## Fermi velocities across crystals that contain boron

Using ABINIT with PBEsol, we calculated the Fermi velocities of 6 crystals that contain boron. The table summarises these values. The crystal structures were not relaxed with the same method. That step had already been done with PBE. The mean atomic mass follows from the formula and does not depend on the calculations.

```
crystal,mean Fermi velocity (×10⁵ m/s),mean atomic mass (u)
GaBSbAs (P3m1),8.45,69.30
GaBSbAs (R3m),9.11,69.30
TiNbB2 (P4/mmm),6.63,40.60
FeNiB2 (Amm2),3.22,34.04
VB (Cmcm),3.85,30.88
CoBC (P-6m2),1.88,27.25
```

The highest Fermi velocity in the table belongs to GaBSbAs (R3m) (9.11 ×10⁵ m/s). The lowest Fermi velocity belongs to CoBC (1.88 ×10⁵ m/s). Crystals with a higher Fermi velocity mostly have a higher mean atomic mass as well, although this is a tendency rather than a strict rule. An exception appears with VB and FeNiB2. The mean atomic mass of VB is lower (30.88 u, against 34.04 u for FeNiB2), even though VB has the higher Fermi velocity (3.85 ×10⁵ m/s, against 3.22 ×10⁵ m/s).